## Computed maximum shift of a host atom and maximum gap near the Fermi level for point defects in crystals that contain silicon

The table that follows reports the maximum shift of a host atom and maximum gap near the Fermi level of 12 point defects in crystals that contain silicon, each calculated with PBEsol in Quantum ESPRESSO.

```
crystal	crystal structure	defect	max. shift of a host atom (Å)	max. gap near the Fermi level (eV)
Ti4Pt4SiGe3	Amm2	Ti vacancy (site 1 of 3), cell of 23 atoms	0.050	0.39
Cs2SiF6	Fm-3m	Cs vacancy, cell of 35 atoms	0.093	7.37
Si7Ge	P-43m	Si interstitial, cell of 33 atoms	0.110	0.32
MgSiN2	I-42d	Mg vacancy, cell of 31 atoms	0.164	2.52
Si5GeN8	Pm	Si vacancy (site 1 of 5), cell of 27 atoms	0.177	3.12
Si3Ge3N8	R3	H interstitial, cell of 29 atoms	0.186	2.98
Si3GeO8	C2	Li interstitial, cell of 25 atoms	0.220	4.00
Si2Ge3SnN8	Pm	N vacancy (site 1 of 8), cell of 27 atoms	0.229	0.66
YScSi2O7	C2	O vacancy (site 3 of 4), cell of 32 atoms	0.307	3.83
HfSiO4	Cmmm	O vacancy (next to 1 Hf and 2 Si), cell of 23 atoms	0.503	2.05
SiGeO4	C222_1	O vacancy (site 2 of 2), cell of 23 atoms	0.554	4.53
SrCaSi	Pnma	Ca interstitial, cell of 25 atoms	0.607	0.39
```

The maximum shift of a host atom ranges from 0.050 Å for the Ti vacancy in Ti4Pt4SiGe3 up to 0.607 Å for the Ca interstitial in SrCaSi. Across these crystals, knowing the maximum gap near the Fermi level says little about the maximum shift of a host atom.